**Computed Poisson's ratio, mean nearest-neighbour distance, shear modulus and bulk modulus, crystals of space group C2/m**

Scope: 9 crystals of space group C2/m. Quantities: Poisson's ratio, mean nearest-neighbour distance, shear modulus and bulk modulus. Method: PET-OMat-S+D3(BJ), run in UPET.

| crystal | Poisson's ratio | mean nearest-neighbour distance (Å) | shear modulus (GPa) | bulk modulus (GPa) |
|---|---|---|---|---|
| Y2ScAlN4 | 0.25 | 2.2406 | 112.55 | 183.92 |
| Y2ScInN4 | 0.24 | 2.3265 | 106.10 | 168.27 |
| Y2ScGaN4 | 0.28 | 2.2580 | 91.46 | 174.94 |
| Ca2Ti2MnO8 | 0.32 | 1.9743 | 52.83 | 129.13 |
| WMoTe4 | 0.22 | 2.7178 | 35.93 | 52.26 |
| HfPtS4 | 0.25 | 2.4415 | 27.52 | 46.67 |
| Sb6Te7Se2 | 0.26 | 2.9282 | 18.58 | 32.83 |
| BiSb3Te6 | 0.28 | 3.0219 | 15.83 | 30.46 |
| AlAgCl4 | 0.33 | 2.3884 | 8.02 | 21.04 |

Y2ScAlN4 has the highest shear modulus in the table, 112.55 GPa, and AlAgCl4 the lowest, 8.02 GPa. Sorting by bulk modulus shows a tendency: a higher bulk modulus is usually paired with a higher shear modulus. Compare Y2ScGaN4 and Y2ScInN4. The bulk modulus is 174.94 GPa for Y2ScGaN4 and 168.27 GPa for Y2ScInN4, and the shear modulus is 91.46 GPa for Y2ScGaN4 and 106.10 GPa for Y2ScInN4. The crystal with the higher bulk modulus thus has the lower shear modulus, against the tendency. The shear modulus is not monotonic down the group in the series Y2ScAlN4 112.55 GPa, Y2ScGaN4 91.46 GPa, Y2ScInN4 106.10 GPa.